This table collects our rev-vdW-DF2 results for the change in volume per atom and density of states near the Fermi level of 7 point defects in crystals that contain platinum. We run all calculations in VASP 6.6.1.

\begin{tabular}{lrrrr}
\hline
crystal & crystal structure & defect & change in volume (\%) & DOS within 0.4 eV of the Fermi level (states/eV per atom) \\
\hline
TiPtTe2Se2 & P-3m1 & Al-doped, cell of 24 atoms & 0.9 & 0.568 \\
Pt4Se7S & Pm & Fe-doped, cell of 24 atoms & -2.3 & 0.368 \\
Pt2Se3S & Pm & 25\% Sb & 6.4 & 0.366 \\
PtTeSe & C2/m & 12.5\% In & 1.6 & 0.311 \\
Pt4Se5S3 & P3m1 & Fe-doped, cell of 36 atoms & -2.2 & 0.278 \\
Pt2SnSe6 & P-3m1 & 12.5\% In & 1.3 & 0.235 \\
ZrPt2Se6 & P-3m1 & As-doped, cell of 36 atoms & -0.5 & 0.234 \\
\hline
\end{tabular}

As-doped ZrPt2Se6 gives the lowest density of states near the Fermi level we find in this table, 0.234 states/eV per atom, while Al-doped TiPtTe2Se2 gives the highest density of states near the Fermi level, 0.568 states/eV per atom. In this table, change in volume per atom and density of states near the Fermi level show no clear relation.